# Defect formation energy, outward shift of the neighbours and maximum shift of a host atom for a set of point defects in crystals that contain sulfur

We calculated the defect formation energy, outward shift of the neighbours and maximum shift of a host atom of 9 point defects in crystals that contain sulfur with MACE-MPA-0+D3(BJ), using MACE 0.3.16. The results are collected in the table.

```
crystal     crystal structure                                                                             defect  defect formation energy (eV)  mean outward shift of neighbours (Å)  max. shift of a host atom (Å)
Hf3TiSe4S4               P3m1                                         Se vacancy (site 1 of 4), cell of 47 atoms                         3.157                                  0.12                          0.134
Mo4Te3Se4S               P3m1                                  Se-on-Te antisite (site 1 of 3), cell of 48 atoms                        -0.808                                  0.04                          0.067
Mo2Se3S                 P-3m1                                                        S vacancy, cell of 35 atoms                         3.173                                  0.04                          0.104
W3MoSe3S5                P3m1                                          S vacancy (site 3 of 5), cell of 35 atoms                         3.070                                  0.02                          0.158
Sn4Se3S5                 P3m1                                  Sn-on-Se antisite (site 3 of 3), cell of 36 atoms                         0.792                                  0.00                          0.585
Sn2SeS3                    Cm                                   S-on-Se antisite (site 2 of 2), cell of 24 atoms                        -0.244                                 -0.03                          0.060
W2SeS3                   P3m1  W vacancy (next to 6 S), +1% biaxial strain in the (0001) plane, cell of 23 atoms                         4.570                                 -0.05                          0.101
CdHgS2                   P3m1                                         Hg vacancy (site 2 of 3), cell of 35 atoms                         2.053                                 -0.26                          0.270
In6Se5S                    Cm                                         Se vacancy (site 3 of 5), cell of 35 atoms                         2.318                                 -0.37                          0.427
```

We see no clear connection between the outward shift of the neighbours and the defect formation energy of these crystals. No crystal in the table exceeds the defect formation energy of the W vacancy in W2SeS3, which is 4.570 eV, and none falls below that of the Se-on-Te antisite in Mo4Te3Se4S, which is -0.808 eV.

Defect energies are given for neutral defects, where atoms are taken from or given to the pure elements.